# Densities of states near the Fermi level across crystals of space group Cm

The table lists the densities of states near the Fermi level of 9 crystals of space group Cm, calculated with PBE in CP2K. Before these calculations, each structure was relaxed with PBEsol. Mean atomic masses are taken from the formula and were not calculated. That a crystal appears here does not mean it can be made. Some exist only on paper, and these calculations do not decide the question.

<table>
<tr><th>crystal</th><th>DOS within 0.2 eV of the Fermi level (states/eV per atom)</th><th>mean atomic mass (u)</th></tr>
<tr><td>TaW2Si3Ge3</td><td>0.25</td><td>94.5</td></tr>
<tr><td>Nb3WC2</td><td>0.40</td><td>81.1</td></tr>
<tr><td>TiW2Si3Ge3</td><td>0.31</td><td>79.7</td></tr>
<tr><td>TaNb2N3</td><td>0.08</td><td>68.1</td></tr>
<tr><td>Hf2Ti2NbN5</td><td>0.31</td><td>61.6</td></tr>
<tr><td>AlWB3</td><td>0.09</td><td>48.7</td></tr>
<tr><td>AlGa</td><td>0.39</td><td>48.4</td></tr>
<tr><td>MnCoNi2B2</td><td>0.88</td><td>42.1</td></tr>
<tr><td>SnC7</td><td>0.21</td><td>25.3</td></tr>
</table>

The density of states near the Fermi level ranges from 0.08 states/eV per atom for TaNb2N3 to 0.88 states/eV per atom for MnCoNi2B2. The mean atomic mass does not follow the density of states near the Fermi level in any clear way here.